**Calculated band gap, mean nearest-neighbour distance and density of crystals that contain oxygen**

This table contains 15 crystals that contain oxygen. Their band gap, mean nearest-neighbour distance and density were computed with rVV10 in Quantum ESPRESSO. The mean atomic mass is not a result of the calculations but follows from the chemical formula.

| crystal | structure | band gap (eV) | mean nearest-neighbour distance (Å) | mean atomic mass (u) | density (g/cm³) |
|---|---|---|---|---|---|
| NaInO | P4/mmm | 0.00 | 2.3138 | 51 | 4.90 |
| ZnPbO2 | P4mm | 1.55 | 2.1395 | 76 | 7.69 |
| SnO2 | Pa-3 | 0.40 | 2.1174 | 50 | 7.18 |
| ZrO2 | P4_2/nmc | 3.98 | 2.0920 | 41 | 5.85 |
| Ti2O3 | R-3c | 0.00 | 2.0222 | 29 | 4.48 |
| WO2 | rutile | 0.00 | 1.9940 | 72 | 10.39 |
| GaCuO2 | P6_3/mmc | 0.67 | 1.9178 | 41 | 5.93 |
| CsO2 | I4/mmm | 0.00 | 1.8827 | 55 | 4.05 |
| SiO2 | Pa-3 | 3.92 | 1.8428 | 20 | 4.35 |
| SiO2 | rutile | 4.87 | 1.7846 | 20 | 4.08 |
| AlAsO4 | I-4 | 3.88 | 1.7362 | 28 | 2.84 |
| TiSi2O6 | C222 | 4.09 | 1.6528 | 22 | 2.31 |
| PH20C20S12O4F6 | P-1 | 0.00 | 1.3417 | 14 | 1.93 |
| H2C11OF4 | P-1 | 1.69 | 1.2931 | 13 | 2.01 |
| H5C4SNO4 | P-1 | 3.43 | 1.2203 | 11 | 1.84 |

In most cases, the density is higher where the mean nearest-neighbour distance is larger. The tendency is not followed by NaInO and WO2. Although the mean nearest-neighbour distance of NaInO is larger (2.3138 Å against 1.9940 Å), its density is lower than that of WO2 (4.90 g/cm³ against 10.39 g/cm³). Although the mean nearest-neighbour distance is almost equal for Ti2O3 (2.0222 Å) and WO2 (1.9940 Å), the density differs markedly, being 4.48 g/cm³ and 10.39 g/cm³ respectively. The largest mean nearest-neighbour distance in the table is found for NaInO (2.3138 Å), the smallest for H5C4SNO4 (1.2203 Å).